### Results for crystals that contain silicon: formation energy and volume per atom

The table lists the formation energy and volume per atom of 14 crystals that contain silicon, which we calculate with LDA in the unnamed plane-wave code. We take the mean atomic mass from the formula, not from the calculations.

```
crystal,mean atomic mass (u),formation energy (eV/atom),volume per atom (Å³)
Si3Sn2Pb2C3 (R3m),77.21,0.3481,17.699
Si4Ge3C (P3m1),42.78,0.2795,17.874
Si4GeC3 (P3m1),27.63,0.0427,12.693
Ir7Si2Ge2 (P3m1),140.63,-0.1261,14.688
Ni7Si2Ge2 (P3m1),55.66,-0.4209,11.291
Pt7Si2Ge2 (P3m1),142.45,-0.4455,15.710
Mo5Si3 (I4/mcm),70.50,-0.4522,13.810
Co3PtSi4 (R3),60.53,-0.6390,11.212
RuSi (P2_13),64.58,-0.6953,12.680
Co3NiSi4 (R3),43.48,-0.7194,10.399
Si3GeN4O2 (P1),24.49,-1.6754,12.139
SiO2 (fluorite),20.03,-2.0252,7.635
Li8SiO6 (P6_3cm),11.97,-2.4352,8.453
SiO2 (C222_1),20.03,-3.1096,14.614
```

Si3Sn2Pb2C3 has the highest formation energy in the table, 0.3481 eV/atom, and SiO2 (C222_1) has the lowest formation energy, -3.1096 eV/atom. We see volume per atom and formation energy move together in most rows: a crystal with a larger volume per atom usually has a higher formation energy.

SiO2 (C222_1) and Co3PtSi4 go against this tendency. The volume per atom of SiO2 (C222_1) is larger (14.614 Å³ against 11.212 Å³), yet its formation energy is lower (-3.1096 eV/atom against -0.6390 eV/atom). With almost equal volume per atom, 14.688 Å³ for Ir7Si2Ge2 and 14.614 Å³ for SiO2 (C222_1), the two crystals still differ clearly in formation energy (-0.1261 eV/atom and -3.1096 eV/atom).